# Calculation of Young's modulus, density and Debye temperature for crystals of space group Cm

For 11 crystals of space group Cm, the Young's modulus, density and Debye temperature were calculated with GFN1-xTB using tblite, and the values are given below.

| crystal | Young's modulus (GPa) | density (g/cm³) | elastic Debye temperature (K) |
|---|---|---|---|
| Si3PbC4 | 264.6 | 5.6 | 617.7 |
| Be6TeSe5 | 158.6 | 4.5 | 484.1 |
| Si5Ge4PbC2 | 114.9 | 4.7 | 380.7 |
| Al2Ga3InP6 | 92.9 | 3.5 | 380.0 |
| ScGa4InN6 | 96.6 | 5.7 | 360.2 |
| Al3Ga3As4P2 | 82.9 | 4.0 | 333.4 |
| Al4In4P7N | 76.3 | 3.7 | 331.7 |
| Al2Ga6As7P | 74.9 | 4.6 | 293.6 |
| Si2Ge4SnPb | 74.7 | 5.3 | 259.2 |
| In7AsP6 | 62.0 | 4.7 | 247.3 |
| In6SbAs3P2 | 43.3 | 5.4 | 188.9 |

The highest density in the table is found for ScGa4InN6 (5.7 g/cm³), the lowest for Al2Ga3InP6 (3.5 g/cm³). In this set, the Debye temperature and the density appear to be unrelated.